For 12 gallium-doped crystals, the substitution energy, change in volume per atom, density of states near the Fermi level and distance to the site's neighbours below were computed with PBEsol using the unnamed plane-wave code.

```
crystal     crystal structure                                                                defect  substitution energy (eV)  change in volume (%)  DOS within 0.4 eV of the Fermi level (states/eV per atom)  mean distance to neighbours (Å)
CoPtSi2                Pmn2_1                                            Ga-doped, cell of 32 atoms                     2.485                   0.1                                                      0.293                           2.5711
PdPtSi2                Pmc2_1                                            Ga-doped, cell of 32 atoms                     2.655                   0.6                                                      0.289                           2.6772
ScAgGe                  P-62m                                            Ga-doped, cell of 54 atoms                     0.128                   0.0                                                      0.270                           2.6995
CuSn                NiAs type                                            Ga-doped, cell of 32 atoms                     0.122                  -1.3                                                      0.292                           2.6048
Cr3Ge2                  P-6m2                                            Ga-doped, cell of 30 atoms                     0.173                   0.0                                                      0.729                           2.3482
MnCo2Ge               Heusler                                            Ga-doped, cell of 32 atoms                    -0.020                  -0.2                                                      0.416                           2.4662
Si3Sn                  P2_1/m                                            Ga-doped, cell of 32 atoms                    -0.732                  -1.5                                                      0.153                           2.5009
TiVSiGe                    Pm   Ga-doped, −0.8% biaxial strain in the (010) plane, cell of 24 atoms                     0.024                   0.2                                                      0.692                           2.7379
InMo6As                  Pm-3                                            Ga-doped, cell of 32 atoms                    -1.517                  -1.1                                                      0.518                           2.7378
CaSi2                    R-3m  Ga-doped, −1.2% biaxial strain in the (0001) plane, cell of 48 atoms                     0.312                   0.0                                                      0.221                           2.4388
VB2                    P6/mmm                                            Ga-doped, cell of 24 atoms                     4.237                   5.8                                                      0.405                           1.9262
Co3NiSi3Ge                 R3                                            Ga-doped, cell of 32 atoms                    -0.517                  -0.1                                                      0.327                           2.5688
```

At the extremes of substitution energy stand Ga-doped VB2 with 4.237 eV and Ga-doped InMo6As with -1.517 eV. In most pairs of crystals, the one with the higher substitution energy also has the larger change in volume per atom. Compare Ga-doped CuSn and Ga-doped Co3NiSi3Ge: the substitution energy is 0.122 eV against -0.517 eV, so higher for Ga-doped CuSn, but the change in volume per atom of Ga-doped CuSn, -1.3 %, is smaller than the -0.1 % of Ga-doped Co3NiSi3Ge.